Formation energy and lattice parameter c in a set of crystals of the WC type

All 19 crystals of the WC type in the table were run with PET-OMAD-S in UPET, and the columns give formation energy and lattice parameter c.

```json
[
  {"crystal": "HfN", "formation energy (eV/atom)": -1.592, "c (Å)": 2.877},
  {"crystal": "ZrN", "formation energy (eV/atom)": -1.572, "c (Å)": 2.891},
  {"crystal": "NbN", "formation energy (eV/atom)": -1.351, "c (Å)": 2.859},
  {"crystal": "TaS", "formation energy (eV/atom)": -0.860, "c (Å)": 3.302},
  {"crystal": "MoN", "formation energy (eV/atom)": -0.533, "c (Å)": 2.828},
  {"crystal": "TiAl", "formation energy (eV/atom)": -0.240, "c (Å)": 4.685},
  {"crystal": "IrMo", "formation energy (eV/atom)": -0.193, "c (Å)": 4.432},
  {"crystal": "MoGe", "formation energy (eV/atom)": -0.146, "c (Å)": 3.547},
  {"crystal": "AlCu", "formation energy (eV/atom)": -0.132, "c (Å)": 4.036},
  {"crystal": "VAl", "formation energy (eV/atom)": -0.123, "c (Å)": 4.348},
  {"crystal": "MoB", "formation energy (eV/atom)": -0.084, "c (Å)": 2.968},
  {"crystal": "MgZn", "formation energy (eV/atom)": 0.006, "c (Å)": 4.405},
  {"crystal": "CuAu", "formation energy (eV/atom)": 0.022, "c (Å)": 4.284},
  {"crystal": "RuMo", "formation energy (eV/atom)": 0.065, "c (Å)": 4.381},
  {"crystal": "GaP", "formation energy (eV/atom)": 0.074, "c (Å)": 3.156},
  {"crystal": "SnSb", "formation energy (eV/atom)": 0.103, "c (Å)": 5.575},
  {"crystal": "YNb", "formation energy (eV/atom)": 0.483, "c (Å)": 5.162},
  {"crystal": "SiC", "formation energy (eV/atom)": 1.026, "c (Å)": 2.589},
  {"crystal": "BN", "formation energy (eV/atom)": 1.104, "c (Å)": 2.242}
]
```

Formation energy and lattice parameter c show no clear relation here. Mean formation energy: -0.789 eV/atom for the 5 crystals that contain nitrogen, 0.000 eV/atom for all the others.